Formation energy, mean nearest-neighbour distance and density for a set of crystals of space group Imm2

UPET was used to compute the formation energy, mean nearest-neighbour distance and density of 11 crystals of space group Imm2 with PET-OMat-S. The table collects the results.

| crystal | formation energy (eV/atom) | mean nearest-neighbour distance (Å) | density (g/cm³) |
|---|---|---|---|
| TaNbVC3 | -0.51 | 2.171 | 9.37 |
| TiTaVGe3 | -0.10 | 2.548 | 8.03 |
| GeSnC | 0.58 | 2.194 | 6.22 |
| Si3Sn2C | 0.44 | 2.232 | 4.44 |
| Li2GeSe3 | -0.78 | 2.423 | 3.69 |
| BiSbTe2Se | -0.05 | 3.005 | 6.89 |
| Na2Bi2SeS3 | -0.70 | 2.836 | 5.33 |
| TaNbMo2 | -0.13 | 2.761 | 11.43 |
| CuAuSn2 | -0.12 | 2.677 | 9.52 |
| Ga5As3P2 | -0.36 | 2.419 | 4.67 |
| Al3Sb2As | -0.24 | 2.560 | 3.97 |

There is no obvious pattern between the formation energy and the density in these data. At the top for formation energy stands GeSnC, with 0.58 eV/atom. At the bottom stands Li2GeSe3, with -0.78 eV/atom.